We look at the Poisson's ratio, volume per atom, maximum zone-centre phonon frequency without LO shift and transverse speed of sound of 10 crystals that contain titanium. The numbers are calculated, not measured. The method is MACE-MPA-0, and the program is MACE.

| crystal | Poisson's ratio | volume per atom (Å³) | max. phonon at Γ, no LO shift (cm⁻¹) | transverse speed of sound (km/s) |
|---|---|---|---|---|
| Mg2TiB6 (C2/m) | 0.20 | 9.08 | 757.8 | 6.773 |
| TiSiO4 (Cmmm) | 0.24 | 9.26 | 833.2 | 6.061 |
| ZrTiV2N4 (P2/m) | 0.30 | 9.73 | 557.2 | 4.159 |
| Ti4Si3Ge (Fmmm) | 0.34 | 14.90 | 376.7 | 2.958 |
| Ti3CoPd2Ge3 (Amm2) | 0.31 | 15.09 | 263.9 | 2.897 |
| MgTi4MnO8 (F-43m) | 0.40 | 11.38 | 605.9 | 2.817 |
| TiCoPt2Si4 (Pm) | 0.33 | 14.47 | 392.0 | 2.656 |
| Y3TiO6 (P-62m) | 0.37 | 17.62 | 613.3 | 2.520 |
| TiCu2AgMo (I4mm) | 0.37 | 14.91 | 207.3 | 2.138 |
| Ba2ZrTiSe6 (Fm-3m) | 0.31 | 27.63 | 245.5 | 2.078 |

Crystals with a larger volume per atom mostly have a lower maximum zone-centre phonon frequency without LO shift. This is a tendency, not a strict rule. One exception is Y3TiO6 against Ti4Si3Ge. Y3TiO6 has the larger volume per atom (17.62 Å³ against 14.90 Å³). Yet its maximum zone-centre phonon frequency without LO shift is higher: 613.3 cm⁻¹ against 376.7 cm⁻¹. Split the table into two groups. The 3 crystals that contain oxygen average 684.1 cm⁻¹ in maximum zone-centre phonon frequency without LO shift. The rest average 400.1 cm⁻¹.